# Volume per atom, net spin moment per atom and degree of spin polarisation near the Fermi level of crystals of the CsCl type

The table below lists the volume per atom, net spin moment per atom and degree of spin polarisation near the Fermi level of 6 crystals of the CsCl type. All values were calculated with MS2 in VASP 6.6.1.

```
crystal,volume per atom (Å³),net moment per atom (μB),degree of spin polarisation (%)
MnZn,12.8,1.41,36.2
FePd,13.7,1.73,72.6
CoSi,10.6,0.47,31.6
MnHg,17.7,2.05,42.6
MnAl,12.5,0.96,86.9
TiAg,17.3,0.55,0.6
```

Crystals with a larger net spin moment per atom tended to have a larger volume per atom as well. The trend was broken by MnZn and TiAg: although the net spin moment per atom of MnZn (1.41 μB) was larger than that of TiAg (0.55 μB), its volume per atom (12.8 Å³) was smaller than that of TiAg (17.3 Å³). MnHg had the largest volume per atom of all the crystals, 17.7 Å³, whereas the volume per atom of CoSi was the smallest, 10.6 Å³.